Computed mean nearest-neighbour distance and density of crystals of three elements

We computed mean nearest-neighbour distance and density with PBEsol in VASP 6.6.1 for 8 crystals of three elements, and the table gives the results. The formula alone gives the mean atomic mass, so that column does not depend on the calculations.

```
crystal	structure	mean atomic mass (u)	mean nearest-neighbour distance (Å)	density (g/cm³)
Li2FeS3	C2/m	27.7	2.33	3.112
Ag2CO3	C2/m	46.0	1.68	6.047
InCu3O2	Cmme	56.2	1.91	6.281
KAg3Cl4	Pm-3m	63.1	2.81	4.734
TaAlCo2	P4/mmm	81.4	2.50	10.850
Si5Ge2Pb5	Pmm2	110.1	2.58	6.493
BaPtSi	P2_13	120.2	2.63	8.209
LaIrP	I4_1md	120.7	2.61	9.978
```

Of all entries, KAg3Cl4 has the largest mean nearest-neighbour distance, at 2.81 Å, and Ag2CO3 the smallest, at 1.68 Å. If you compare crystals two at a time, the one with the higher mean atomic mass mostly also has the larger mean nearest-neighbour distance. The tendency does not hold for Si5Ge2Pb5 and KAg3Cl4. The mean atomic mass is 110.1 u for Si5Ge2Pb5 and 63.1 u for KAg3Cl4, while the mean nearest-neighbour distance is 2.58 Å and 2.81 Å respectively, so the mean nearest-neighbour distance of Si5Ge2Pb5 is smaller.